I calculated the formation energy and volume per atom for 20 crystals that contain potassium with PBE+U, using VASP, and list the results below. The mean atomic mass column comes from the formula alone, not from the calculations.

```
crystal      structure  mean atomic mass (u)  formation energy (eV/atom)  volume per atom (Å³)
KMnBO3        P6_3/mmc                 25.47                      -2.373                  12.3
K2Ti7V2O19        C2/m                 27.30                      -3.087                  12.3
KTiMnF7           Cmcm                 27.49                      -3.406                  14.2
K2Ti4Cr2O13       C2/m                 27.70                      -2.887                  12.8
K2Na6Mn5O10         Cm                 28.30                      -1.696                  15.8
KVNiF6            Imma                 29.19                      -2.925                  15.7
KCaCrO3           Cmce                 29.86                      -2.316                  15.4
KNaCoO2           Cccm                 30.60                      -1.437                  15.4
KMn2Se2O10        C2/m                 31.13                      -1.515                  15.4
RbKCr2F8          Pmmn                 31.71                      -3.102                  15.4
KMnGeO4           P2_1                 32.95                      -2.023                  16.6
RbK2CrF6         Fm-3m                 32.96                      -3.059                  19.1
K2Co2Ge2O7        Ama2                 34.87                      -1.900                  15.4
K2Nb5FeO15        Cmmm                 36.46                      -2.758                  13.5
K2V3TlF12         R-3m                 36.85                      -3.099                  17.3
K2Fe2Sn2O7         P-1                 41.48                      -1.769                  19.1
KTlNiF6           Imma                 46.24                      -2.416                  18.1
KMnW2O8            P-1                 49.14                      -2.131                  18.0
KVRe2O8          P-3m1                 49.20                      -2.174                  18.1
KEuCr4As4       P4/mmm                 69.87                      -0.344                  21.6
```

On the whole, the volume per atom rises with the mean atomic mass, though not for every pair. K2Nb5FeO15 goes against this. Its mean atomic mass is higher than that of K2Na6Mn5O10 (36.46 u against 28.30 u), yet its volume per atom is smaller (13.5 Å³ against 15.8 Å³). Although the mean atomic mass of K2Nb5FeO15 (36.46 u) is close to that of K2V3TlF12 (36.85 u), their values of volume per atom, 13.5 Å³ and 17.3 Å³, are well separated.